**Maximum gap near the Fermi level and maximum shift of a host atom for a set of tin interstitials**

The following values of the maximum gap near the Fermi level and maximum shift of a host atom refer to 8 tin interstitials and were obtained from r2SCAN calculations performed with VASP.

| crystal | crystal structure | defect | max. gap near the Fermi level (eV) | max. shift of a host atom (Å) |
|---|---|---|---|---|
| Si5SnN8 | Pm | Sn interstitial, cell of 29 atoms | 1.84 | 0.932 |
| SiGeSn2O8 | C2 | Sn interstitial, cell of 25 atoms | 1.69 | 0.763 |
| Ge5SnN8 | Pm | Sn interstitial, cell of 29 atoms | 1.17 | 1.209 |
| ZrHf2SnO8 | I-42m | Sn interstitial, cell of 25 atoms | 1.01 | 0.700 |
| Cs2SnI4BrCl | I4mm | Sn interstitial, cell of 37 atoms | 0.81 | 0.369 |
| Sn2SO3 | R-3m | Sn interstitial, cell of 25 atoms | 0.79 | 0.515 |
| K5SnAs3 | P2_1/c | Sn interstitial, cell of 37 atoms | 0.44 | 1.771 |
| SnC | P3m1 | Sn interstitial, cell of 31 atoms | 0.43 | 0.928 |

With 1.84 eV, the Sn interstitial in Si5SnN8 shows the largest maximum gap near the Fermi level of the set, while the Sn interstitial in SnC, with 0.43 eV, shows the smallest. No consistent relation between the maximum shift of a host atom and the maximum gap near the Fermi level can be seen in these data. A similar maximum shift of a host atom does not imply a similar maximum gap near the Fermi level: the Sn interstitial in Si5SnN8 and the Sn interstitial in SnC, at 0.932 Å and 0.928 Å, have maximum gap near the Fermi level values of 1.84 eV and 0.43 eV.